The table below lists the net spin moment per atom and volume per atom of 9 crystals that contain iron, all of which were calculated with PBE in VASP 6.6.1.

```json
[
  {"crystal": "MnFe4Ni3Pt2 (P4mm)", "net moment per atom (μB)": 1.7, "volume per atom (Å³)": 12.65},
  {"crystal": "Ga2FeCo (Pmc2_1)", "net moment per atom (μB)": 0.7, "volume per atom (Å³)": 12.86},
  {"crystal": "Ta2MnFeO8 (Cm)", "net moment per atom (μB)": 0.7, "volume per atom (Å³)": 12.96},
  {"crystal": "La5Zn11Fe4Ni2 (Cmmm)", "net moment per atom (μB)": 0.3, "volume per atom (Å³)": 18.74},
  {"crystal": "LaFeNi8Ge4 (Fmm2)", "net moment per atom (μB)": 0.2, "volume per atom (Å³)": 13.48},
  {"crystal": "Zr2Fe2NiSi4 (Cmce)", "net moment per atom (μB)": 0.1, "volume per atom (Å³)": 13.75},
  {"crystal": "HfTiMn3Fe (P6_3/mmc)", "net moment per atom (μB)": 0.0, "volume per atom (Å³)": 13.20},
  {"crystal": "Hf3Fe2Ge3 (Cmcm)", "net moment per atom (μB)": 0.0, "volume per atom (Å³)": 16.20},
  {"crystal": "CaIn3FeGe (Cmcm)", "net moment per atom (μB)": 0.0, "volume per atom (Å³)": 22.56}
]
```

Taking the mean net spin moment per atom separately, we obtain 0.8 μB for the 3 crystals that contain manganese and 0.2 μB for all others. Looking across the table, the net spin moment per atom and the volume per atom mostly move in opposite directions, so that a larger net spin moment per atom usually comes with a smaller volume per atom. The comparison between La5Zn11Fe4Ni2 and HfTiMn3Fe runs the other way. Although the net spin moment per atom of La5Zn11Fe4Ni2 is larger, at 0.3 μB against 0.0 μB, its volume per atom is larger, at 18.74 Å³ against 13.20 Å³.

The volumes from PBE are, as a rule, slightly larger than measured, leading to densities that are slightly too low.